# Films that contain selenium: electron affinity, band gap and ionisation energy

The table lists the electron affinity, band gap and ionisation energy of 8 films that contain selenium, calculated with rev-vdW-DF2 in CP2K. Before these calculations, the crystal structures were relaxed with PBE.

| crystal | crystal structure | film | electron affinity (eV) | band gap (eV) | ionisation energy (eV) |
|---|---|---|---|---|---|
| Zn4CdSe5(11-20) | R3m | 6.2 Å | 4.17 | 1.7 | 5.84 |
| KSbSe2(001) | P2/c | 18.8 Å | 3.87 | 1.1 | 4.96 |
| Ge3TeSeS(010) | Cm | 4.0 Å | 4.28 | 0.9 | 5.19 |
| GaCuSe2(110) | I-42d | 4.0 Å | 3.82 | 1.8 | 5.58 |
| LiSbSe2(010) | P2_1/m | 11.5 Å | 4.72 | 0.4 | 5.14 |
| ZrHfSeO3(010) | – | 10 Å, Se at the surface | 4.76 | 1.9 | 6.66 |
| TlBiSeS(100) | C2/m | 15.1 Å | 3.65 | 0.8 | 4.44 |
| InAuTeSe(11-20) | R3m | 9.1 Å | 4.66 | 0.6 | 5.30 |

As a rule, the band gap is larger where the ionisation energy is higher. InAuTeSe(11-20) runs against this tendency: its ionisation energy is higher than that of KSbSe2(001) (5.30 eV against 4.96 eV), yet its band gap is smaller (0.6 eV against 1.1 eV). The comparison of LiSbSe2(010) with TlBiSeS(100) shows the same kind of departure. With 5.14 eV against 4.44 eV, LiSbSe2(010) has the higher ionisation energy, but its band gap of 0.4 eV is smaller than that of TlBiSeS(100), which is 0.8 eV. The smallest band gap belongs to LiSbSe2(010) (0.4 eV), the largest band gap to ZrHfSeO3(010) (1.9 eV).